## Calculated lattice parameter a, band gap and density for crystals of space group P4_2/mnm

Recorded below are the lattice parameter a, band gap and density of 11 crystals of space group P4_2/mnm. Every value was calculated with r2SCAN+D3(BJ) using the unnamed code.

```
crystal,a (Å),band gap (eV),density (g/cm³)
Se,5.855,0.0,4.7
S,5.495,0.0,2.4
ZnO,5.486,1.2,5.5
ZrO2,4.855,4.1,5.3
MgBi2O6,4.824,0.2,7.9
SnO2,4.747,1.8,6.9
MgSb2O6,4.651,2.2,6.0
BeO,4.586,8.2,3.0
TiO2,4.582,2.2,4.3
VO2,4.528,0.0,4.8
IrO2,4.476,0.0,11.8
```

Whether the band gap is high or low tells little about the density of these crystals.